**Change in volume per atom and distance to the site's neighbours of germanium-doped crystals that contain tellurium**

We calculated the change in volume per atom and distance to the site's neighbours of 16 germanium-doped crystals that contain tellurium with r2SCAN, running the calculations in the unnamed code. The table gathers the results.

```
crystal,crystal structure,defect,change in volume (%),mean distance to neighbours (Å)
GaIn3Te4,I-42m,"Ge-doped, cell of 32 atoms",-0.06,2.7366
In2SnTe,I-42d,"Ge-doped, cell of 32 atoms",-1.35,2.6550
SnTe,rock salt,"Ge-doped, cell of 32 atoms",-2.61,2.9264
MgTe,wurtzite,"Ge-doped, cell of 36 atoms",-0.46,2.7384
In3CuP2Te2,P-4m2,"Ge-doped, cell of 32 atoms",0.66,2.5829
InTe,rock salt,"Ge-doped, cell of 32 atoms",-0.65,3.0472
LaBiTeO2,I4mm,"Ge-doped, cell of 25 atoms",2.46,2.4663
GaBiTeO6,P312,"Ge-doped, cell of 54 atoms",0.72,1.9046
Al2CuAgTe4,I-42m,"Ge-doped, cell of 32 atoms",0.80,2.7675
HgTe,zinc blende,"Ge-doped, cell of 54 atoms",-0.97,2.5519
GaInCu2Te4,I-4,"Ge-doped, cell of 32 atoms",0.82,2.7707
ZnTe,zinc blende,"Ge-doped, cell of 32 atoms",-1.36,2.4451
Mg2InAgTe4,I-42m,"Ge-doped, cell of 32 atoms",-0.46,2.7602
GaTe,rock salt,"Ge-doped, cell of 54 atoms",0.18,2.9491
In4CuAg3Te8,P-4,"Ge-doped, cell of 32 atoms",-0.41,2.7694
Ga2Ag2TeS3,C2,"Ge-doped, cell of 32 atoms",1.08,2.4859
```

Start by finding the ends of the range. Ge-doped InTe has the largest distance to the site's neighbours in the table, 3.0472 Å, and Ge-doped GaBiTeO6 has the smallest distance to the site's neighbours, 1.9046 Å. If you look for a link between change in volume per atom and distance to the site's neighbours here, you will not find a clear one.